### Table of maximum zone-centre phonon frequency without LO shift, minimum optical phonon frequency and Young's modulus for crystals that contain palladium

For 6 crystals that contain palladium, the maximum zone-centre phonon frequency without LO shift, minimum optical phonon frequency and Young's modulus were calculated with MACE-MPA-0 in MACE and are given in the table.

<table>
<tr><th>crystal</th><th>structure</th><th>max. phonon at Γ, no LO shift (cm⁻¹)</th><th>min. optical phonon at Γ (cm⁻¹)</th><th>Young's modulus (GPa)</th></tr>
<tr><td>Fe2NiPdB4</td><td>Pm</td><td>679</td><td>135</td><td>248.89</td></tr>
<tr><td>Ni6PdIrSi8</td><td>Pm</td><td>395</td><td>80</td><td>181.08</td></tr>
<tr><td>PdPtSi2</td><td>Cc</td><td>350</td><td>45</td><td>170.38</td></tr>
<tr><td>Ni3PdSiGe</td><td>P2_1/m</td><td>354</td><td>80</td><td>129.45</td></tr>
<tr><td>CoPdGe</td><td>P3m1</td><td>212</td><td>77</td><td>93.89</td></tr>
<tr><td>Cu3Pd3Sn2</td><td>Pmm2</td><td>192</td><td>73</td><td>93.67</td></tr>
</table>

Fe2NiPdB4 has the highest maximum zone-centre phonon frequency without LO shift in the set, 679 cm⁻¹, while Cu3Pd3Sn2 has the lowest maximum zone-centre phonon frequency without LO shift, 192 cm⁻¹. The maximum zone-centre phonon frequency without LO shift and the Young's modulus tend to rise together across the table. An exception appears when Ni3PdSiGe is compared with PdPtSi2. With a maximum zone-centre phonon frequency without LO shift of 354 cm⁻¹ against 350 cm⁻¹, Ni3PdSiGe has the higher maximum zone-centre phonon frequency without LO shift, while its Young's modulus (129.45 GPa) is lower than that of PdPtSi2 (170.38 GPa). Averaged over the 3 crystals that contain nickel, the maximum zone-centre phonon frequency without LO shift is 476 cm⁻¹. The remaining crystals average 251 cm⁻¹.